### Results for crystals that contain sulfur: band gaps

Below are 12 crystals that contain sulfur. Their band gaps come from r2SCAN+D3(BJ) calculations run in GPAW 26.7.0. All structures used here come from an earlier relaxation with PBE. The mean atomic mass needs no calculation of the crystal. It is fixed by the chemical formula.

| crystal | structure | band gap (eV) | mean atomic mass (u) |
|---|---|---|---|
| CaMgS2 | R-3m | 3.235 | 32.1 |
| SrMgS2 | R-3m | 3.105 | 44.0 |
| ZnS | wurtzite | 2.626 | 48.7 |
| ZnS | P3m1 | 2.571 | 48.7 |
| K4SnS4 | P-43m | 2.197 | 44.8 |
| CsCu3S2 | P-3m1 | 1.879 | 64.6 |
| ZnCd3S4 | P-43m | 1.627 | 66.4 |
| Rb4SeS4 | P-43m | 1.574 | 61.0 |
| Rb2K2SeS4 | Cmm2 | 1.508 | 50.7 |
| Zn2Cd2SeS3 | Pm | 1.336 | 66.3 |
| Ga2S3 | R-3c | 0.756 | 47.1 |
| HgS | P6_3mc | 0.000 | 116.3 |

- Of the crystals in the table, CaMgS2 has the largest band gap, 3.235 eV, and HgS the smallest, 0.000 eV.
- Sorting by band gap roughly sorts by mean atomic mass as well, but in the opposite direction.
- CsCu3S2 and Ga2S3 go the other way. Although the band gap of CsCu3S2 is larger (1.879 eV versus 0.756 eV), its mean atomic mass of 64.6 u is higher than the 47.1 u found for Ga2S3.